### The density, band gap and lattice parameter a of crystals of space group P4_2nm

Below are calculated values of the density, band gap and lattice parameter a for 8 crystals of space group P4_2nm. The method is PBE, and the program is VASP 6.6.1. The mean atomic mass depends only on the formula, not on the calculations.

| crystal | density (g/cm³) | band gap (eV) | a (Å) | mean atomic mass (u) |
|---|---|---|---|---|
| TiTaGaO6 | 6.592 | 1.79 | 4.682 | 43.84 |
| MgTaNbO6 | 6.222 | 2.46 | 4.772 | 43.79 |
| TiTaAlO6 | 6.124 | 1.97 | 4.623 | 39.09 |
| ScTiTaO6 | 5.862 | 2.29 | 4.754 | 41.09 |
| MnO2 | 5.106 | 0.44 | 4.438 | 28.98 |
| CrO2 | 4.855 | 0.00 | 4.466 | 28.00 |
| VO2 | 4.585 | 0.00 | 4.568 | 27.65 |
| TiO2 | 4.122 | 1.94 | 4.651 | 26.62 |

The density ranges from 4.122 g/cm³ for TiO2 to 6.592 g/cm³ for TiTaGaO6. The table shows a link between the two properties. A higher density mostly comes with a higher mean atomic mass. The tendency fails for TiTaAlO6 and ScTiTaO6. Of the two, TiTaAlO6 has the higher density, with 6.124 g/cm³ against 5.862 g/cm³. But the mean atomic mass of TiTaAlO6 is lower: 39.09 u against 41.09 u. The atoms of ScTiTaO6 occupy more space than those of TiTaAlO6, at 11.637 Å³ against 10.599 Å³ per atom. This outweighs their greater mass. So ScTiTaO6 is the less dense crystal. The density averages 6.200 g/cm³ over the 4 crystals that contain tantalum. Over the rest it averages 4.667 g/cm³.

PBE usually gives volumes slightly larger than measured. Densities are therefore slightly too low.